For 17 crystals that contain tantalum, the densities of states near the Fermi level were computed with r2SCAN+rVV10 using VASP, and the results are given in the table. The geometries come from an earlier relaxation with r2SCAN. Values of the mean atomic mass come from the chemical formula alone and are not outputs of the calculations.

```
crystal             mean atomic mass (u)  DOS within 0.2 eV of the Fermi level (states/eV per atom)
HfTa2NbC4 (Cm)                      85.2                                                      0.289
HfTa2NbC4 (R3m)                     85.2                                                      0.280
Ta2NbN3 (P-6m2)                     82.8                                                      0.038
Ta3Si5 (P4/mmm)                     85.4                                                      0.735
TaN (WC type)                       97.5                                                      0.029
SrCaTa2O6 (Imm2)                    58.6                                                      0.271
ZrHfTaSi (Pm)                      119.7                                                      0.842
Ta2Ru3MoSi3 (Amm2)                  93.9                                                      0.593
HfTaNbC3 (Imm2)                     81.4                                                      0.277
TaSiAs (P4/nmm)                     94.7                                                      0.235
TaC (rock salt)                     96.5                                                      0.296
TiTaSiGe (Pmm2)                     82.4                                                      0.482
ZrTi2TaSi4 (Pmmm)                   60.0                                                      0.508
Ta6CN2 (P312)                      125.1                                                      0.283
ZrHf2TaSi4 (Pmmm)                   92.7                                                      0.455
Ca2ZrTaO6 (P4/mmm)                  44.8                                                      0.193
Ta2WCN2 (Pm)                        97.6                                                      0.129
```

At 0.842 states/eV per atom, ZrHfTaSi has the highest density of states near the Fermi level in the table, and TaN, at 0.029 states/eV per atom, has the lowest. Within this set, the mean atomic mass does not follow the density of states near the Fermi level in any recognizable way. The mean atomic mass of HfTa2NbC4 (R3m) is 85.2 u, that of Ta6CN2 is 125.1 u, even though their density of states near the Fermi level is nearly identical (0.280 states/eV per atom and 0.283 states/eV per atom). A mean density of states near the Fermi level of 0.550 states/eV per atom is found for the 7 crystals that contain silicon, against 0.208 states/eV per atom for all others in the table.